## Computed maximum shift of a host atom and gap between filled and empty levels of selected point defects in crystals that contain oxygen

The table lists the maximum shift of a host atom and gap between filled and empty levels of 7 point defects in crystals that contain oxygen, calculated with PBE in Quantum ESPRESSO 7.5.

| crystal | crystal structure | defect | max. shift of a host atom (Å) | gap between filled and empty levels (eV) |
|---|---|---|---|---|
| BaSrTi2O6 | R3m | Ti vacancy (site 1 of 2), cell of 29 atoms | 0.39 | 0.00 |
| Cs2SrV4O12 | P4/mmm | V vacancy, cell of 37 atoms | 0.77 | 0.00 |
| ScAlGa2O6 | R3 | Ga vacancy (site 2 of 2), cell of 39 atoms | 0.27 | 0.02 |
| Sr2PdO3 | Immm | Pd interstitial, cell of 31 atoms | 0.58 | 0.08 |
| ZrHfO4 | P-4m2 | Hf vacancy, cell of 23 atoms | 0.20 | 0.19 |
| Si3GeO8 | C2 | Ge-on-Si antisite (site 2 of 2), cell of 24 atoms | 0.17 | 4.45 |
| SiO2 | C2 | H interstitial, cell of 25 atoms | 0.00 | 4.65 |

There is a tendency for the maximum shift of a host atom to be smaller in crystals whose gap between filled and empty levels is larger. The Pd interstitial in Sr2PdO3 has a larger gap between filled and empty levels than the Ti vacancy in BaSrTi2O6 (0.08 eV against 0.00 eV), but its maximum shift of a host atom is larger (0.58 Å against 0.39 Å). Of the crystals in the table, 3 contain strontium. Their mean gap between filled and empty levels is 0.03 eV, while that of the others is 2.33 eV.